In the table, 6 crystals that contain fluorine are given with their band gap and effective electron mass, which were obtained from r2SCAN calculations in GPAW 26.7.0. Prior to these calculations, the structures were relaxed with PBEsol. The mean atomic mass column is obtained from the formula alone, not from the calculations.

\begin{tabular}{lrrrr}
\hline
crystal & structure & band gap (eV) & mean atomic mass (u) & electron mass (mₑ) \\
\hline
CsKHfF6 & P3m1 & 8.2 & 51.6 & 0.659 \\
CaF2 & Pnnm & 7.6 & 26.0 & 0.602 \\
RbZnF3 & cubic perovskite & 4.6 & 41.6 & 0.438 \\
SnF2 & P2\_12\_12\_1 & 3.6 & 52.2 & 0.648 \\
Li4NF & I4\_1/a & 2.7 & 10.1 & 0.505 \\
HgF2 & fluorite & 1.7 & 79.5 & 0.319 \\
\hline
\end{tabular}

In general, the band gap is larger where the effective electron mass is larger. This does not hold for every pair. SnF2 has a larger effective electron mass than CaF2 (0.648 mₑ against 0.602 mₑ), but a smaller band gap (3.6 eV against 7.6 eV).